### Worked example: defect formation energy, maximum shift of a host atom and outward shift of the neighbours of magnesium vacancies in crystals that contain oxygen

The values in the table are not measured but calculated: defect formation energy, maximum shift of a host atom and outward shift of the neighbours for 15 magnesium vacancies in crystals that contain oxygen, obtained with PBEsol in VASP.

| crystal | crystal structure | defect | defect formation energy (eV) | max. shift of a host atom (Å) | mean outward shift of neighbours (Å) |
|---|---|---|---|---|---|
| MgCdSn2O6 | R3 | Mg vacancy, cell of 39 atoms | 9.31 | 0.15 | 0.121 |
| Mg2GeO4 | Imma | Mg vacancy (site 1 of 3), cell of 27 atoms | 9.02 | 0.18 | 0.086 |
| Mg4ZrTiO8 | C2/m | Mg vacancy (4-fold site), cell of 27 atoms | 8.87 | 0.23 | 0.147 |
| MgZnCd2O4 | Amm2 | Mg vacancy, cell of 31 atoms | 8.39 | 0.38 | 0.332 |
| Mg6ZnCdO8 | P2/m | Mg vacancy (site 4 of 4), cell of 31 atoms | 8.39 | 0.12 | 0.112 |
| MgSiO3 | Pnma | Mg vacancy, cell of 39 atoms | 8.34 | 0.13 | 0.071 |
| Mg2Hf3O8 | P6_3mc | Mg vacancy (4-fold site), cell of 25 atoms | 8.33 | 0.24 | 0.209 |
| MgZnCdO3 | Cmc2_1 | Mg vacancy, cell of 23 atoms | 8.28 | 0.36 | 0.181 |
| MgZnO2 | P3m1 | Mg vacancy, −4.5% biaxial strain in the (0001) plane, cell of 35 atoms | 8.26 | 0.18 | 0.131 |
| MgZnSiO4 | Imma | Mg vacancy, cell of 27 atoms | 8.16 | 0.16 | 0.090 |
| MgZn3O4 | Pmm2 | Mg vacancy, −1% biaxial strain in the (001) plane, cell of 31 atoms | 8.09 | 0.20 | 0.188 |
| Mg2ZnO3 | Pmmm | Mg vacancy (site 1 of 3), cell of 47 atoms | 7.45 | 0.14 | 0.131 |
| MgZn4O5 | R-3m | Mg vacancy, cell of 39 atoms | 6.96 | 0.15 | 0.145 |
| Mg3CdO4 | Pm-3m | Mg vacancy, cell of 31 atoms | 5.66 | 0.18 | 0.174 |
| Mg2TaMoO6 | R3 | Mg vacancy (site 1 of 2), cell of 39 atoms | 2.63 | 0.21 | 0.153 |

The maximum shift of a host atom ranges from 0.12 Å for the Mg vacancy in Mg6ZnCdO8 up to 0.38 Å for the Mg vacancy in MgZnCd2O4. If we order the crystals by outward shift of the neighbours, the maximum shift of a host atom mostly increases along the list as well. A case that runs against it is the Mg vacancy in Mg2ZnO3, whose outward shift of the neighbours of 0.131 Å exceeds the 0.086 Å of the Mg vacancy in Mg2GeO4, while its maximum shift of a host atom of 0.14 Å is smaller than the value for the Mg vacancy in Mg2GeO4, 0.18 Å. Each defect is neutral, and its energy is taken relative to the pure elements with which atoms are exchanged.